We calculate the maximum atomic spin moment and maximum gap near the Fermi level of 7 point defects in crystals that contain titanium with PBEsol in VASP 6.6.1, and the following table reports the results.

| crystal | crystal structure | defect | max. spin moment of an atom (μB) | max. gap near the Fermi level (eV) |
|---|---|---|---|---|
| Ba2TiSnO6 | Fm-3m | Fe-doped, cell of 40 atoms | 3.163 | 0.520 |
| Ba2TiMnO6 | Fm-3m | Pb-doped, cell of 40 atoms | 2.577 | 0.877 |
| HfTiV2O8 | Cm | V vacancy (5-fold site), cell of 35 atoms | 0.651 | 1.466 |
| TiO2 | I4_1/amd | 10% V, +0.75% biaxial strain in the (001) plane | 0.763 | 1.608 |
| Ti3VO8 | Cm | O vacancy (site 7 of 8), cell of 35 atoms | 1.377 | 1.937 |
| BaTiO3 | R3m | Rb-doped, cell of 45 atoms | 0.036 | 2.288 |
| TiSiO4 | P2 | Ga-doped, cell of 36 atoms | 0.137 | 3.837 |

Crystals with a larger maximum atomic spin moment mostly have a smaller maximum gap near the Fermi level. Compare the O vacancy in Ti3VO8 with the V vacancy in HfTiV2O8. The maximum atomic spin moment of the O vacancy in Ti3VO8 is larger (1.377 μB against 0.651 μB), while its maximum gap near the Fermi level is larger (1.937 eV against 1.466 eV).